Below are 7 crystals of space group P2_1/m that contain sulfur with their lattice parameter b and formation energy, as calculated in SevenNet 0.13.0 with SevenNet-l3i5.

| crystal | b (Å) | formation energy (eV/atom) |
|---|---|---|
| SrSO3 | 5.36 | −2.17 |
| BaCSNCl | 4.68 | −1.17 |
| Pb4TeSe2S | 4.41 | −0.52 |
| ZrHfS4 | 3.79 | −1.50 |
| ZrTiS4 | 3.70 | −1.30 |
| CsLuSeS | 4.11 | −1.76 |
| PbSO3 | 5.46 | −1.30 |

There is no clear pattern linking the formation energy to the lattice parameter b in this table. The lattice parameter b ranges from 3.70 Å for ZrTiS4 up to 5.46 Å for PbSO3.